For 12 films with (001) faces, the density of states near the Fermi level and mean nearest-neighbour distance below were computed with LDA using Quantum ESPRESSO.

\begin{tabular}{lrrrr}
\hline
crystal & crystal structure & film & DOS within 0.2 eV of the Fermi level (states/eV per atom) & mean nearest-neighbour distance (Å) \\
\hline
LaSi(001) & Pnma & 11.9 Å & 0.929 & 2.74 \\
TiSi(001) & Pnma & 9.9 Å & 0.829 & 2.43 \\
MnGe(001) & P2\_13 & 9.2 Å & 0.694 & 2.36 \\
YTiO3(001) & Pnma & 7.8 Å & 0.607 & 1.99 \\
ZrS(001) & P4/nmm & 16.1 Å & 0.572 & 2.55 \\
Ti2N(001) & I4\_1/amd & 4.4 Å & 0.572 & 2.06 \\
TiAl2(001) & I4\_1/amd & 12.0 Å & 0.460 & 2.68 \\
In(001) & fcc & 9.2 Å & 0.420 & 3.25 \\
Ag3Au(001) & C2/m & 4.9 Å & 0.315 & 2.72 \\
ZrHf2C3(001) & Immm & 19.5 Å & 0.290 & 2.25 \\
HfN(001) & rock salt & 13.5 Å & 0.274 & 2.18 \\
Zr2Hf3C5(001) & – & 12 Å, Zr at the surface & 0.161 & 2.26 \\
\hline
\end{tabular}

At the extremes of density of states near the Fermi level stand LaSi(001) with 0.929 states/eV per atom and Zr2Hf3C5(001) with 0.161 states/eV per atom. The mean nearest-neighbour distance does not follow the density of states near the Fermi level in any clear way here.